Calculated values of maximum zone-centre phonon frequency without LO shift, density and band gap are given below for 12 crystals that contain selenium. All calculations were performed with r2SCAN in VASP.

```
crystal	structure	max. phonon at Γ, no LO shift (cm⁻¹)	density (g/cm³)	band gap (eV)
MgAl2Se4	I-42m	419	3.71	2.69
ScCuSe2	I-42d	286	4.56	1.27
Mg2SeS	P4/mmm	260	3.49	2.82
MgPb2Se2S	P-3m1	260	6.82	0.83
BaSe3	P-42_1m	253	5.37	1.32
CuSe	P4_2/mmc	245	5.65	0.00
Hg4TeSe2S	P-42m	224	7.70	0.00
Hg2SeS	P-4m2	224	7.62	0.00
BaAg2Se2	I4/mmm	166	6.78	1.17
Hg3Te2Se	I-4m2	147	7.72	0.00
Sn3Te2Se	P-3m1	141	6.28	0.00
Sn2TeSe	R-3m	128	6.24	0.00
```

Crystals with a larger band gap mostly have a higher maximum zone-centre phonon frequency without LO shift as well. Not all crystals follow this pattern. For BaAg2Se2, the band gap is 1.17 eV and thus larger than the 0.00 eV of CuSe, while the maximum zone-centre phonon frequency without LO shift of BaAg2Se2 (166 cm⁻¹) is lower than that of CuSe (245 cm⁻¹). Among the listed crystals, 3 contain magnesium. Their mean maximum zone-centre phonon frequency without LO shift is 313 cm⁻¹, compared with 202 cm⁻¹ for the rest. The highest maximum zone-centre phonon frequency without LO shift in the table is found for MgAl2Se4 (419 cm⁻¹), the lowest for Sn2TeSe (128 cm⁻¹).